### Calculated band gaps for crystals of three elements

We calculated band gaps for 7 crystals of three elements. The runs used optB88-vdW in VASP 6.6.1. Results are in the table. Before these calculations, the structures were relaxed with HSE06. The calculations do not give the mean atomic mass. The formula fixes it.

```json
[
  {"crystal": "Sr2TiO4 (I4/mmm)", "band gap (eV)": 2.06, "mean atomic mass (u)": 41.0},
  {"crystal": "Mg5CdSe6 (Cm)", "band gap (eV)": 2.15, "mean atomic mass (u)": 59.0},
  {"crystal": "BaCu2O2 (I4_1/amd)", "band gap (eV)": 1.49, "mean atomic mass (u)": 59.3},
  {"crystal": "AgGaS2 (I-42d)", "band gap (eV)": 1.00, "mean atomic mass (u)": 60.4},
  {"crystal": "MgCdSe2 (Cm)", "band gap (eV)": 1.42, "mean atomic mass (u)": 73.7},
  {"crystal": "MgCd2Se3 (Cc)", "band gap (eV)": 1.11, "mean atomic mass (u)": 81.0},
  {"crystal": "Sn2Pb3Se5 (R-3m)", "band gap (eV)": 0.00, "mean atomic mass (u)": 125.4}
]
```

In most cases, a higher mean atomic mass goes with a smaller band gap. Mg5CdSe6 and Sr2TiO4 go against this. Mg5CdSe6 has the higher mean atomic mass (59.0 u against 41.0 u), yet its band gap is larger: 2.15 eV against 2.06 eV. The band gap ranges from 0.00 eV for Sn2Pb3Se5 to 2.15 eV for Mg5CdSe6.